**Data for crystals of space group Amm2: density and effective electron mass**

Listed here are the density and effective electron mass of 10 crystals of space group Amm2, each value calculated with PBEsol in GPAW.

| crystal | density (g/cm³) | electron mass (mₑ) |
|---|---|---|
| ZrTiPb2O6 | 8.026 | 0.85 |
| Zr2HfSiO8 | 6.760 | 0.78 |
| Cd2Ag2AsPO8 | 6.221 | 0.29 |
| Ba2ZrTiO6 | 6.120 | 0.66 |
| BaTiO3 | 6.058 | 0.68 |
| BaSrTe4O12 | 6.002 | 1.09 |
| Zn4TeSe3 | 5.496 | 0.09 |
| Sr2ZrTiO6 | 5.194 | 2.71 |
| In4AsP3 | 5.019 | 0.03 |
| Ca2ZrTiO6 | 4.056 | 0.78 |

The effective electron mass of Sr2ZrTiO6, 2.71 mₑ, is the largest in the table, and that of In4AsP3, 0.03 mₑ, is the smallest. Knowing the density of a crystal in this table tells little about its effective electron mass.

Not all of the crystals here are known to be makeable, and calculations of this kind do not decide it. Some exist only on paper.